What follows is a table of gap between filled and empty levels and defect formation energy for 10 point defects in crystals that contain sulfur, all of it calculated with PBE+D3(BJ) in VASP.

| crystal | crystal structure | defect | gap between filled and empty levels (eV) | defect formation energy (eV) |
|---|---|---|---|---|
| NbS2Cl2 | C2/m | Li interstitial, cell of 31 atoms | 0.000 | −1.0 |
| Bi2Sb2Se3S3 | R3m | Sb-on-S antisite (site 2 of 3), cell of 30 atoms | 0.000 | 1.1 |
| W2Mo2Se5S3 | Pm | Cu interstitial, cell of 25 atoms | 0.000 | 1.6 |
| WS2 | P6_3/mmc | H interstitial, cell of 25 atoms | 0.000 | 1.7 |
| W3MoS8 | P-6m2 | Cu interstitial, cell of 49 atoms | 0.000 | 1.8 |
| Ga8Se7S | P3m1 | Se vacancy (site 4 of 7), cell of 47 atoms | 0.367 | 2.8 |
| WMo3Se3S5 | Pm | Se vacancy (next to 2 Mo and 1 W), cell of 23 atoms | 0.363 | 2.9 |
| Hf2Se3S | P3m1 | S-on-Hf antisite (next to 6 Se), cell of 24 atoms | 0.324 | 5.3 |
| HfPtS4 | C2/m | Hf vacancy, cell of 35 atoms | 0.538 | 6.8 |
| HfSeS | P3m1 | Hf vacancy, +1.5% biaxial strain in the (0001) plane, cell of 26 atoms | 1.162 | 7.1 |

The gap between filled and empty levels and the defect formation energy largely move in step: the larger the one, the higher the other, as a rule. The rule does not hold for the Se vacancy in Ga8Se7S compared with the S-on-Hf antisite in Hf2Se3S. Its gap between filled and empty levels is larger (0.367 eV versus 0.324 eV), but its defect formation energy is lower (2.8 eV versus 5.3 eV). Averaging the gap between filled and empty levels gives 0.675 eV for the 3 crystals that contain hafnium and 0.104 eV for all the others.

Each defect is neutral, and its energy is given for atoms exchanged with the pure elements.